Here are 14 crystals of three elements with their density, maximum zone-centre phonon frequency without LO shift and elastic constant C11, calculated with MACE-MPA-0 using MACE 0.3.16.

| crystal | density (g/cm³) | max. phonon at Γ, no LO shift (cm⁻¹) | C11 (GPa) |
|---|---|---|---|
| ScBS3 (I-4m2) | 2.9 | 579 | 184.8 |
| Mg3InB (Pm-3m) | 3.4 | 504 | 117.8 |
| Si6Ge5Sn (P3m1) | 4.0 | 410 | 130.7 |
| MgZn2P2 (P-3m1) | 4.0 | 279 | 135.6 |
| Zn2SnS3 (P3m1) | 4.0 | 312 | 68.1 |
| TiNiSi4 (R-3m) | 4.1 | 367 | 167.5 |
| LaCeO3 (P3m1) | 6.8 | 374 | 163.8 |
| MgGa6Fe6 (P6/mmm) | 7.1 | 276 | 207.0 |
| LaErO3 (P3m1) | 7.8 | 477 | 182.2 |
| Hf3As2S3 (P-62m) | 8.1 | 335 | 185.4 |
| In4NiCu (I422) | 8.3 | 174 | 111.8 |
| Co2CuAg (P4mm) | 9.1 | 225 | 205.4 |
| Hf4WSi5 (R-3m) | 9.4 | 325 | 170.0 |
| Cu6PtRh (P-6m2) | 11.0 | 232 | 222.7 |

Broadly speaking, a crystal with a higher density has a lower maximum zone-centre phonon frequency without LO shift, but the pattern is not strict. LaErO3 and MgZn2P2 go the other way. The density is 7.8 g/cm³ for LaErO3 and 4.0 g/cm³ for MgZn2P2, so higher for LaErO3, but the maximum zone-centre phonon frequency without LO shift of LaErO3 is higher, 477 cm⁻¹ against 279 cm⁻¹. The 3 crystals that contain copper have a mean maximum zone-centre phonon frequency without LO shift of 210 cm⁻¹, and the others one of 385 cm⁻¹.